Crystals that contain nickel: elastic constant C12, mean nearest-neighbour distance and density

Calculated values of elastic constant C12, mean nearest-neighbour distance and density for 6 crystals that contain nickel are collected in the table. The calculations used SevenNet-l3i5 in SevenNet. Unlike the other columns, the mean atomic mass comes from the formula, not from the calculations.

```
crystal        structure  C12 (GPa)  mean nearest-neighbour distance (Å)  density (g/cm³)  mean atomic mass (u)
NiSi2           fluorite      147.6                               2.3535              4.8                    38
VNiP        half-Heusler      184.5                               2.3342              6.0                    47
Co2NiIrSi8           R3m      136.9                               2.3105              6.1                    49
CoNiSbAs            P3m1      108.4                               2.4623              8.2                    79
Mn3Ni3BiP2           P-6      100.8                               2.3775              8.4                    68
Ni2Pd              P-3m1      124.5                               2.5164              9.8                    75
```

A tendency is clear: where the elastic constant C12 is higher, the density is mostly lower. Against the trend, the density of VNiP (6.0 g/cm³) is higher than that of NiSi2 (4.8 g/cm³), even though the elastic constant C12 of VNiP is higher, 184.5 GPa against 147.6 GPa.